**Results for crystals that contain oxygen: band gap, mean nearest-neighbour distance and density**

The table below lists the band gap, mean nearest-neighbour distance and density of 8 crystals that contain oxygen, all of which I calculated with RPBE in GPAW. As is usual for RPBE, the calculated band gaps are expected to be smaller than measured ones.

```
crystal,structure,band gap (eV),mean nearest-neighbour distance (Å),density (g/cm³)
TiO2,Fd-3m,3.2,1.8319,1.75
CO2,P3_121,6.1,1.4130,3.22
TiO2,I4_1/amd,2.1,1.9644,3.68
ZnCO3,R-3c,3.5,1.4762,4.09
In2O,Pn-3m,0.0,2.2499,5.82
ZnCdO2,Pmc2_1,0.2,2.0762,5.83
In2Ge2O7,Fd-3m,0.9,1.9896,6.57
LaAl2BiO6,Fm-3m,2.1,2.0784,7.31
```

Of all the crystals in the table, CO2 has the largest band gap (6.1 eV) and In2O the smallest (0.0 eV). As far as I can see, the mean nearest-neighbour distance tends to be smaller where the band gap is larger, with some exceptions. I noticed at least one case that does not fit. With 2.1 eV, the band gap of LaAl2BiO6 is larger than the 0.9 eV of In2Ge2O7, but the mean nearest-neighbour distance of LaAl2BiO6 is larger, at 2.0784 Å against 1.9896 Å.